**Calculated density and lattice parameter c of crystals of space group Cmcm that contain platinum**

Listed below are 6 crystals of space group Cmcm that contain platinum with their density and lattice parameter c, as computed with r2SCAN in the unnamed code.

```
crystal  density (g/cm³)  c (Å)
Pt2W                20.9  4.539
SrPtS2O              6.1  5.883
Cu2Pt               13.8  4.346
ThAlPt2             13.2  4.304
ThAl2Pt              9.9  4.268
ThPt                14.4  4.453
```

The lattice parameter c is largest for SrPtS2O, at 5.883 Å, and smallest for ThAl2Pt, at 4.268 Å. In this table the density and the lattice parameter c show no clear relation.